Computed Debye temperature and minimum optical phonon frequency for a set of crystals of two elements

Each row gives the Debye temperature and minimum optical phonon frequency of one of 7 crystals of two elements, as calculated with PET-OMAD-S in UPET 0.3.1.

\begin{tabular}{lrrr}
\hline
crystal & structure & elastic Debye temperature (K) & min. optical phonon at Γ (cm⁻¹) \\
\hline
VSe & WC type & 481.83 & 299 \\
Mg3P2 & P-3m1 & 430.21 & 155 \\
TaP & I4\_1md & 410.90 & 135 \\
W3Mo4 & R3m & 361.45 & 130 \\
BaO2 & I4/mmm & 340.84 & 159 \\
Hg2Pd & P4/mmm & 170.68 & 44 \\
PbBr2 & Pnma & 102.04 & 15 \\
\hline
\end{tabular}

The tendency is clear but not strict: a higher minimum optical phonon frequency usually means a higher Debye temperature. An exception: BaO2, with minimum optical phonon frequency 159 cm⁻¹, has a Debye temperature of 340.84 K, while TaP, with minimum optical phonon frequency 135 cm⁻¹, has 410.90 K. So BaO2 has the higher minimum optical phonon frequency, but its Debye temperature is lower. Of all entries, VSe has the highest Debye temperature, at 481.83 K, and PbBr2 the lowest, at 102.04 K.